The following table gives calculated electron–phonon coupling constant and Poisson's ratio for 15 crystals that contain silver. The calculations used r2SCAN as implemented in the unnamed plane-wave code.

```
crystal,electron–phonon coupling λ,Poisson's ratio
InAg2Au (P-3m1),0.4,0.42
InCuAg (half-Heusler),0.4,0.42
CuAgPt (half-Heusler),0.1,0.41
CuAgSn (half-Heusler),0.4,0.38
Ag3Pt (Cu3Au type),0.1,0.38
AlAgPtRu (F-43m),0.4,0.37
AlAg (P-3m1),0.3,0.36
LiAg (CsCl type),0.4,0.36
Al3Ag (I4/mmm),0.5,0.36
Al2CoAg (Heusler),0.5,0.35
CuAg3 (Cu3Au type),0.2,0.34
TiAlAg2 (P4mm),0.3,0.32
LuAg (CsCl type),0.3,0.31
ZrAg (P4/nmm),0.3,0.31
TiGa2Ag (P-6m2),0.6,0.28
```

Of the entries, 4 contain copper. Their Poisson's ratio averages 0.39, against 0.35 for the others. The table shows no clear relation between the Poisson's ratio and the electron–phonon coupling constant.